Calculated bulk modulus, density, lattice parameter a and Poisson's ratio for crystals of the CsCl type that contain gold

For each of 7 crystals of the CsCl type that contain gold, the table gives the bulk modulus, density, lattice parameter a and Poisson's ratio as calculated with PET-OMAD-S in UPET 0.3.1.

| crystal | bulk modulus (GPa) | density (g/cm³) | a (Å) | Poisson's ratio |
|---|---|---|---|---|
| CsAu | 15.3 | 7.61 | 4.16 | 0.2699 |
| LaAu | 74.0 | 10.77 | 3.73 | 0.4257 |
| MgAu | 85.6 | 10.66 | 3.25 | 0.3349 |
| YAu | 89.1 | 10.63 | 3.55 | 0.3288 |
| LuAu | 96.3 | 14.55 | 3.49 | 0.3406 |
| ScAu | 108.3 | 10.65 | 3.35 | 0.3384 |
| ZnAu | 130.2 | 14.27 | 3.13 | 0.4253 |

At the top of the Poisson's ratio range is LaAu with 0.4257, and at the bottom is CsAu with 0.2699. Crystals with a higher density mostly have a higher Poisson's ratio as well. Against this trend, LuAu has a Poisson's ratio of 0.3406, which is lower than the 0.4257 of LaAu, although its density of 14.55 g/cm³ is higher than the 10.77 g/cm³ of LaAu.